Computed electron affinity and minimum direct gap for a set of films with (100) faces that contain oxygen

We begin with a table of 11 films with (100) faces that contain oxygen. It shows the electron affinity and minimum direct gap of each crystal, calculated in VASP with PW91. All structures had been relaxed beforehand, using PBEsol.

```
crystal         crystal structure    film  electron affinity (eV)  minimum direct gap (eV)
SiO2(100)                P4_12_12   5.0 Å                   2.983                    5.706
Sc2O3(100)                   C2/m  16.9 Å                   2.781                    3.796
ZrHfO4(100)                  P2_1  10.1 Å                   3.706                    3.491
SiGeN2O(100)                 P2_1   9.6 Å                   3.905                    3.033
Ba2CaB2O6(100)               C2/m  12.6 Å                   1.103                    2.965
ZrTiO4(100)                  Pmma   9.7 Å                   4.274                    2.644
HfTiO4(100)                  C2/m   5.0 Å                   3.675                    2.403
TiO2(100)                  rutile  11.5 Å                   5.627                    2.070
AlNO4(100)                   P2_1  11.6 Å                   5.423                    1.993
SnSiO4(100)               P-42_1m   8.9 Å                   5.689                    1.992
SnO2(100)                  rutile   7.2 Å                   6.334                    1.850
```

Of the crystals in the table, SiO2(100) has the largest minimum direct gap, 5.706 eV, and SnO2(100) has the smallest, 1.850 eV. The table suggests an inverse connection between minimum direct gap and electron affinity. Crystals with a larger minimum direct gap usually show a smaller electron affinity. Not every crystal fits this picture. For SiO2(100) the minimum direct gap is 5.706 eV, which is larger than the 2.965 eV of Ba2CaB2O6(100), but for Ba2CaB2O6(100) the electron affinity is 1.103 eV, and that of SiO2(100), 2.983 eV, is larger. SiGeN2O(100) and HfTiO4(100) likewise do not follow the pattern. Of the two, SiGeN2O(100) has the larger minimum direct gap (3.033 eV, compared with 2.403 eV for HfTiO4(100)). Its electron affinity, however, is larger, with 3.905 eV for SiGeN2O(100) and 3.675 eV for HfTiO4(100).